### Films with (0001) faces compared by work function and density of states near the Fermi level

For 10 films with (0001) faces, the work function and density of states near the Fermi level were calculated with r2SCAN+rVV10, using VASP. The results are collected in the table that follows. Relaxation of the crystal structures preceded these calculations and was carried out with PBEsol.

| crystal | crystal structure | film | work function (eV) | DOS within 0.2 eV of the Fermi level (states/eV per atom) |
|---|---|---|---|---|
| NbSi2(0001) | P6_222 | 10.9 Å | 4.1 | 0.7 |
| Pd(0001) | P6_3/mmc | 11.3 Å | 5.3 | 2.1 |
| La2Al3Au3(0001) | – | 9 Å, Au at the surface | 3.7 | 0.6 |
| Ni3S2(0001) | R32 | 9.3 Å | 5.4 | 0.8 |
| TaSi2(0001) | P6_422 | 4.4 Å | 4.4 | 0.5 |
| BaPb3(0001) | – | 14 Å, Pb at the surface | 3.2 | 0.4 |
| TaGe2(0001) | P6_222 | 4.5 Å | 4.3 | 0.5 |
| Ba5Pb9Sb6(0001) | – | 14 Å, Sb at the surface | 3.5 | 0.6 |
| NbGe2(0001) | P6_222 | 11.3 Å | 4.3 | 0.7 |
| Nb3Te4(0001) | P6_3/m | 9.0 Å | 4.5 | 0.9 |

There is a general tendency for the work function to be larger where the density of states near the Fermi level is higher. The tendency does not hold everywhere. For NbSi2(0001), the density of states near the Fermi level is 0.7 states/eV per atom, above the 0.5 states/eV per atom of TaSi2(0001), but the work function of NbSi2(0001), 4.1 eV, is smaller than that of TaSi2(0001), 4.4 eV. Of all the entries, Pd(0001) shows the highest density of states near the Fermi level and BaPb3(0001) the lowest: 2.1 states/eV per atom against 0.4 states/eV per atom.